# The transverse speed of sound, band gap and Poisson's ratio of crystals that contain aluminium

Below are 7 crystals that contain aluminium with their transverse speed of sound, band gap and Poisson's ratio. Every value comes from an r2SCAN calculation in VASP.

| crystal | structure | transverse speed of sound (km/s) | band gap (eV) | Poisson's ratio |
|---|---|---|---|---|
| AlGaPN | Pmm2 | 4.4 | 0.00 | 0.255 |
| Sc3AlO | Pm-3m | 4.4 | 0.00 | 0.239 |
| Al10WMo | P312 | 4.6 | 0.00 | 0.187 |
| AlGa3SbP3 | Amm2 | 3.4 | 0.43 | 0.239 |
| AlGa3SbAs3 | R3m | 2.9 | 0.66 | 0.240 |
| LaSc2AlN4 | P2/m | 4.3 | 0.69 | 0.266 |
| Al3CuAs2Se2 | P-4m2 | 3.0 | 1.40 | 0.284 |

The band gap and the transverse speed of sound tend to move in opposite directions: a larger band gap usually comes with a lower transverse speed of sound. The tendency does not hold for LaSc2AlN4 and AlGa3SbP3. The band gap of LaSc2AlN4 is larger (0.69 eV against 0.43 eV), but its transverse speed of sound is higher (4.3 km/s against 3.4 km/s).